We calculated the volume per atom, density of states near the Fermi level and formation energy of 7 crystals that contain tungsten. The calculations used rev-vdW-DF2 and were run in VASP.

```
crystal           volume per atom (Å³)  DOS within 0.2 eV of the Fermi level (states/eV per atom)  formation energy (eV/atom)
RhW (CsCl type)                   15.1                                                        1.7                      0.3838
WPF (P-6m2)                       15.0                                                        0.9                     -0.4341
CrWP2Cl2 (P-6m2)                  16.3                                                        0.8                     -0.0450
Re2WS6 (P-6m2)                    18.0                                                        0.7                     -0.5665
TiWTe2S2 (P-6m2)                  21.6                                                        0.6                     -0.6572
PtWS4 (P2/m)                      18.9                                                        0.5                     -0.4319
TaW2Se4S2 (P3m1)                  20.0                                                        0.4                     -0.5823
```

The formation energy is highest for RhW (0.3838 eV/atom) and lowest for TiWTe2S2 (-0.6572 eV/atom). In general, a higher formation energy goes with a smaller volume per atom. An exception to the trend: CrWP2Cl2 has a higher formation energy than WPF (-0.0450 eV/atom against -0.4341 eV/atom), but a larger volume per atom (16.3 Å³ against 15.0 Å³). The mean formation energy is -0.5595 eV/atom for the 4 crystals that contain sulfur, and -0.0318 eV/atom for the others.